Each row of the table is one of 8 films that contain carbon, with its density of states near the Fermi level and work function as obtained from r2SCAN calculations in VASP 6.6.1. Before these calculations, the structures had been relaxed with a different method, PBEsol.

| crystal | crystal structure | film | DOS within 0.2 eV of the Fermi level (states/eV per atom) | work function (eV) |
|---|---|---|---|---|
| Ti4CN(100) | I-4m2 | 4.2 Å | 0.75 | 3.54 |
| TiNb3CN3(11-20) | R3m | 4.6 Å | 0.58 | 3.75 |
| Ta2VC3(001) | Immm | 13.8 Å | 0.56 | 3.98 |
| ZrNb3C2N2(11-20) | P3m1 | 6.1 Å | 0.45 | 3.89 |
| Ge3C(11-20) | R3m | 5.4 Å | 0.42 | 4.76 |
| NbC(11-20) | P6_3/mmc | 6.2 Å | 0.41 | 3.84 |
| LaC2(001) | I4/mmm | 6.5 Å | 0.31 | 3.93 |
| Zr3CN2(001) | I4/mmm | 20.8 Å | 0.24 | 2.19 |

The two ends of the work function column are Ge3C(11-20), whose value of 4.76 eV is the largest, and Zr3CN2(001), whose value of 2.19 eV is the smallest. Knowing the work function of a crystal in this set says little about its density of states near the Fermi level. A similar work function does not mean a similar density of states near the Fermi level here. The work function is 3.98 eV for Ta2VC3(001) and 3.93 eV for LaC2(001), while the density of states near the Fermi level is 0.56 states/eV per atom and 0.31 states/eV per atom. The 4 crystals that contain nitrogen have a mean work function of 3.34 eV, against 4.13 eV for the rest.